## A table of minimum direct gap and effective electron mass for crystals that contain nitrogen

The table below collects the minimum direct gap and effective electron mass for 11 crystals that contain nitrogen, computed with LDA in FLEUR. These calculations start from structures relaxed earlier with another method, namely PBEsol. The mean atomic mass column isn't a calculated result, since it simply follows from the formula.

\begin{tabular}{lrrrr}
\hline
crystal & structure & minimum direct gap (eV) & electron mass (mₑ) & mean atomic mass (u) \\
\hline
Sn3N4 & I-43d & 0.296 & 0.1 & 58.9 \\
AlGaInN3 & P3m1 & 0.862 & 0.1 & 42.3 \\
BeSiN2 & I-42d & 3.459 & 0.4 & 16.3 \\
AlIn4N5 & I4/mmm & 1.037 & 0.1 & 55.6 \\
Sc4InN5 & C2/m & 1.274 & 0.4 & 36.5 \\
HfNF & half-Heusler & 4.045 & 1.0 & 70.5 \\
Ca3BiN & Pm-3m & 0.303 & 0.1 & 68.6 \\
Ca3PN & Pm-3m & 0.668 & 0.3 & 33.0 \\
Ge3N4 & Fd-3m & 2.075 & 0.4 & 39.1 \\
Al3InN4 & P3m1 & 1.452 & 0.3 & 31.5 \\
Sc2AlInN4 & R3m & 1.494 & 0.4 & 36.0 \\
\hline
\end{tabular}

Nothing in the table has a minimum direct gap above that of HfNF, 4.045 eV, or below that of Sn3N4, 0.296 eV. There's a trend here: go to a larger effective electron mass and the minimum direct gap tends to be larger too. Take Ca3PN and AlIn4N5, though. The effective electron mass of Ca3PN is larger, 0.3 mₑ to 0.1 mₑ, but its minimum direct gap, at 0.668 eV, is smaller than the 1.037 eV of AlIn4N5.